### Films with (110) faces that contain silver, mean nearest-neighbour distance and work function from calculation

The table lists the mean nearest-neighbour distance and work function of 8 films with (110) faces that contain silver, calculated with LDA in GPAW 26.7.0.

```
crystal          crystal structure                    film  mean nearest-neighbour distance (Å)  work function (eV)
Ag(110)                        fcc                   4.2 Å                                 2.73               4.752
AgMo(110)                        –  9 Å, Ag at the surface                                 2.64               4.935
Li2AgPd(110)               Heusler                   4.2 Å                                 2.63               3.733
Al4Cu2AgAu(110)                  –  8 Å, Au at the surface                                 2.58               4.787
Al4NiCu2Ag(110)                  –  8 Å, Ni at the surface                                 2.39               3.935
Al2CuAg(110)                  P4mm                   8.0 Å                                 2.59               4.563
Al4Cu2AgPd(110)                  –  8 Å, Pd at the surface                                 2.52               4.732
Li2AgSn(110)               Heusler                   6.7 Å                                 2.67               4.107
```

No correlation between mean nearest-neighbour distance and work function can be identified from these values.